## Worked example: volume per atom, effective electron mass, density and effective hole mass of crystals that contain tellurium

We start from a table of 12 crystals that contain tellurium. For each one it gives the volume per atom, effective electron mass, density and effective hole mass, as calculated with r2SCAN+D3(BJ) in VASP 6.6.1.

| crystal | volume per atom (Å³) | electron mass (mₑ) | density (g/cm³) | hole mass (mₑ) |
|---|---|---|---|---|
| BiSbTe2Se (P2_1/m) | 32.0 | 0.10 | 6.9 | 0.1 |
| In4TeSe2S (P3m1) | 30.3 | 0.12 | 5.3 | 0.3 |
| Sb4Te5Se (Cm) | 31.8 | 0.13 | 6.3 | 0.2 |
| Bi2Sb2Te5Se (R3m) | 32.7 | 0.16 | 7.0 | 0.2 |
| Bi6Te3Se2S4 (Cm) | 29.6 | 0.18 | 7.2 | 0.8 |
| Bi5SbTe2S7 (Cm) | 27.9 | 0.19 | 6.5 | 0.5 |
| Bi6Te3SeS5 (Cm) | 29.2 | 0.20 | 7.1 | 0.9 |
| Na2Te (antifluorite) | 31.2 | 0.24 | 3.1 | 0.7 |
| InSiTe3 (P-31m) | 31.3 | 0.28 | 5.6 | 0.4 |
| Sc4Sb3AsTe4Se8 (R3m) | 26.6 | 0.44 | 5.5 | 0.3 |
| TeBr2 (rutile) | 42.4 | 0.47 | 3.8 | 1.1 |
| MoTeSe (P-6m2) | 22.8 | 0.64 | 7.3 | 1.0 |

As a rule, the effective electron mass and the effective hole mass rise together here, although the rule need not hold for every pair. Check Sc4Sb3AsTe4Se8 and Bi6Te3Se2S4 for yourself. Sc4Sb3AsTe4Se8 has the larger effective electron mass (0.44 mₑ, against 0.18 mₑ for Bi6Te3Se2S4), yet its effective hole mass (0.3 mₑ) is smaller than that of Bi6Te3Se2S4 (0.8 mₑ).

A mean effective hole mass of 0.3 mₑ is found for the 5 crystals that contain antimony, and one of 0.7 mₑ for the rest. The effective hole mass ranges from 0.1 mₑ for BiSbTe2Se up to 1.1 mₑ for TeBr2. The calculations say nothing about whether each of these crystals can be made. Some of them exist only on paper so far.